## Calculated volume per atom and band gap of crystals of space group P-4

PBE calculations in Quantum ESPRESSO give the volume per atom and band gap shown below for 7 crystals of space group P-4. The mean atomic mass is not a calculated result but follows from the formula.

```
crystal  volume per atom (Å³)  band gap (eV)  mean atomic mass (u)
HfSi3O8                18.691          4.961                    33
TiSi3O8                17.585          4.399                    22
NaI3O8                 17.147          3.168                    44
Si3SnO8                16.692          3.805                    28
Pd8PI                  16.608          0.000                   101
LiI3O8                 15.597          3.016                    43
Si3GeO8                15.578          5.122                    24
```

With 5.122 eV, Si3GeO8 tops the table in band gap. At the bottom is Pd8PI, with 0.000 eV. Where the band gap is larger, the mean atomic mass is usually lower. One case against the tendency is HfSi3O8 versus TiSi3O8: band gap 4.961 eV against 4.399 eV, but mean atomic mass 33 u against 22 u, so the mean atomic mass of HfSi3O8 is higher. Mean band gap: 4.572 eV for the 4 crystals that contain silicon, 2.061 eV for the others.